I calculated the formation energy, density and mean nearest-neighbour distance of 10 crystals of space group Cm that contain sulfur with MACE-MPA-0. The program used was MACE. The results are collected in the table.

```
crystal,formation energy (eV/atom),density (g/cm³),mean nearest-neighbour distance (Å)
CsAgH4SO5,-1.2581,3.153,1.4848
Zn3SeS2,-0.7711,4.385,2.3836
Cd3SeS2,-0.6408,4.822,2.5963
Zn3HgS4,-0.6200,4.990,2.3862
Ge3Sn2Se4S,-0.2872,5.397,2.6821
Zn3CdHg2Se3S3,-0.4901,5.762,2.4886
MgAu2SiSe3S,-0.4183,5.996,2.3334
Tl3AsSeS2,-0.3202,6.552,2.6424
KNaPt4Se3S3,-0.6231,6.777,2.5176
Pt2Pb3SeS4,-0.2559,8.600,2.6743
```

The formation energy and the density seem to rise together. There may be exceptions to this. One exception can be seen when Ge3Sn2Se4S is compared with KNaPt4Se3S3. Ge3Sn2Se4S has the higher formation energy, -0.2872 eV/atom against -0.6231 eV/atom. But its density is lower, 5.397 g/cm³ against 6.777 g/cm³. The formation energy ranges from -1.2581 eV/atom for CsAgH4SO5 to -0.2559 eV/atom for Pt2Pb3SeS4.